## Formation energy, density and mean nearest-neighbour distance of crystals that contain vanadium

The table lists the formation energy, density and mean nearest-neighbour distance of 15 crystals that contain vanadium, calculated with PBE in VASP 6.6.1.

```
crystal            formation energy (eV/atom)  density (g/cm³)  mean nearest-neighbour distance (Å)
NaMgVO4 (Cmcm)                          -2.47            3.130                                 1.84
YMg2VO6 (Cc)                            -2.71            3.715                                 1.91
TiVO4 (Pmmm)                            -2.68            4.346                                 1.94
VInO4 (Cmcm)                            -2.07            4.482                                 1.79
TiNbVSi6 (P2)                           -0.53            4.776                                 2.53
Ti2VSiC2 (P6_3mc)                       -0.78            4.779                                 2.17
Sr2VInO6 (P4/mmm)                       -2.33            5.477                                 2.12
VC (NiAs type)                          -0.26            5.560                                 2.11
VMoS2 (P-3m1)                           -0.61            6.274                                 2.40
V3Ga (Cmmm)                             -0.08            6.667                                 2.60
VFe (CsCl type)                         -0.14            7.432                                 2.49
HfNb2VC4 (R3m)                          -0.65            8.741                                 2.21
HfTaVC3 (C2/c)                          -0.66           11.251                                 2.18
VFeIrGe (F-43m)                         -0.22           11.565                                 2.59
V2NiPt3Si2 (Pm)                         -0.49           11.772                                 2.40
```

- Of these crystals, V3Ga has the highest formation energy, at -0.08 eV/atom, and YMg2VO6 the lowest formation energy, at -2.71 eV/atom.
- Crystals with a higher formation energy mostly have a larger mean nearest-neighbour distance.
- VC is an exception: its formation energy is higher than that of HfNb2VC4 (-0.26 eV/atom against -0.65 eV/atom), yet its mean nearest-neighbour distance is smaller (2.11 Å against 2.21 Å).
- Crystals that contain oxygen (5 in the table) average -2.45 eV/atom in formation energy, the remaining ones -0.44 eV/atom.